Maximum zone-centre phonon frequency without LO shift and minimum optical phonon frequency of crystals of space group P4/mmm

To get a feel for how such data can be read, we start from a table of 9 crystals of space group P4/mmm. Their maximum zone-centre phonon frequency without LO shift and minimum optical phonon frequency were calculated with MACE-MPA-0 in MACE 0.3.16. One column needs no calculation at all: the mean atomic mass comes straight from the formula of each crystal.

| crystal | max. phonon at Γ, no LO shift (cm⁻¹) | min. optical phonon at Γ (cm⁻¹) | mean atomic mass (u) |
|---|---|---|---|
| La2HfPbO6 | 735 | -244 | 75.95 |
| SrTi2GeO6 | 733 | -219 | 35.20 |
| Zn2Fe6SeC | 938 | -204 | 55.68 |
| La2ScNiO6 | 694 | -92 | 47.75 |
| MnFe4CoNi2 | 254 | -47 | 56.83 |
| K2WCl2F4 | 499 | 11 | 45.44 |
| BaSrRu2O6 | 594 | 72 | 52.31 |
| Co3NiCu4 | 249 | 75 | 61.21 |
| HfNbCN | 494 | 134 | 74.35 |

Reading down the column, we find that the maximum zone-centre phonon frequency without LO shift is highest for Zn2Fe6SeC, at 938 cm⁻¹, and lowest for Co3NiCu4, at 249 cm⁻¹. As a rule of thumb for this table, a higher maximum zone-centre phonon frequency without LO shift mostly comes with a lower minimum optical phonon frequency, even if not every pair of crystals follows it. We should not expect the rule to hold for every pair. For BaSrRu2O6 and MnFe4CoNi2, the maximum zone-centre phonon frequency without LO shift values are 594 cm⁻¹ and 254 cm⁻¹, so BaSrRu2O6 has the higher one, but the minimum optical phonon frequency values are 72 cm⁻¹ and -47 cm⁻¹, and the minimum optical phonon frequency of BaSrRu2O6 is higher. Among the crystals listed, 3 contain nickel. Their maximum zone-centre phonon frequency without LO shift averages 399 cm⁻¹, compared with 666 cm⁻¹ for the others. Here is a point that often confuses beginners. When a table of phonon frequencies shows a negative number, it is reporting an imaginary frequency, and an imaginary frequency means that the structure is not stable in the form shown.